The following table gives densities for 16 crystals of space group Cm. The values were obtained from PBEsol+D3 calculations performed with SIESTA 5.4.2. The mean atomic mass requires no calculation beyond the formula and is given for reference.

```
crystal	mean atomic mass (u)	density (g/cm³)
Zn3CdO4	47	6.098
MgZnO2	30	4.285
Ga4SeS3	57	4.321
Sb4Te2Se3S	101	6.153
AlGa4As4P	64	4.748
Ga6PN5	43	5.686
Sb4TeSe3S2	92	5.874
Al6SbAs3P2	48	3.432
Al6SbAs2P3	44	3.242
In6PN5	66	6.460
In8SeS7	76	5.544
Mg3Zn2CdO6	34	4.556
Al6PN5	22	3.108
Ga4SbAs4P	73	5.100
In2PN	69	5.678
Al2PN	25	2.790
```

The highest density in the table belongs to In6PN5 (6.460 g/cm³). The lowest belongs to Al2PN (2.790 g/cm³). A higher density is, for the most part, accompanied by a higher mean atomic mass. The tendency does not hold for Zn3CdO4 and Ga4SbAs4P. Although Zn3CdO4 has a higher density (6.098 g/cm³, against 5.100 g/cm³ for Ga4SbAs4P), its mean atomic mass of 47 u is lower than the 73 u of Ga4SbAs4P. Although the atoms of Ga4SbAs4P are heavier, it is the less dense of the two. This follows entirely from the volume per atom, which is 23.809 Å³ for Ga4SbAs4P against 12.681 Å³ for Zn3CdO4. The group series Al6PN5 3.108 g/cm³, Ga6PN5 5.686 g/cm³, In6PN5 6.460 g/cm³ shows a steady increase in density from each member to the next.

These results do not indicate whether each crystal can actually be prepared. Some of the crystals exist only in calculations.